Computed work function and surface energy for films with (111) faces

Listed here are work function and surface energy for 10 films with (111) faces. The values were obtained from calculations with r2SCAN in the unnamed plane-wave code.

| crystal | crystal structure | film | work function (eV) | surface energy (J/m²) |
|---|---|---|---|---|
| Ti3Au(111) | Cu3Au type | 9.3 Å | 4.324 | 1.975 |
| TiPt3(111) | Cu3Au type | 11.3 Å | 5.269 | 1.883 |
| MnPt3(111) | Cu3Au type | 11.3 Å | 5.143 | 1.777 |
| GdPt3(111) | Cu3Au type | 4.7 Å | 3.908 | 1.503 |
| TiH2(111) | fluorite | 7.7 Å | 4.091 | 1.349 |
| LiAl3(111) | Cu3Au type | 7.0 Å | 4.042 | 0.842 |
| AcH2(111) | fluorite | 6.7 Å | 2.033 | 0.653 |
| Ac3La(111) | Cu3Au type | 12.6 Å | 3.040 | 0.633 |
| YPb3(111) | Cu3Au type | 11.3 Å | 3.720 | 0.422 |
| In(111) | bcc | 9.7 Å | 4.047 | 0.304 |

- The work function is largest for TiPt3(111) and smallest for AcH2(111), with values of 5.269 eV and 2.033 eV respectively.
- Where the work function is larger, the surface energy is usually higher too.
- One exception is given by In(111) and AcH2(111), with values of work function of 4.047 eV and 2.033 eV and values of surface energy of 0.304 J/m² and 0.653 J/m². Here the crystal with the larger work function, In(111), has the lower surface energy.
- A mean work function of 4.773 eV is found for the 3 crystals that contain platinum. For the others, the mean is 3.614 eV.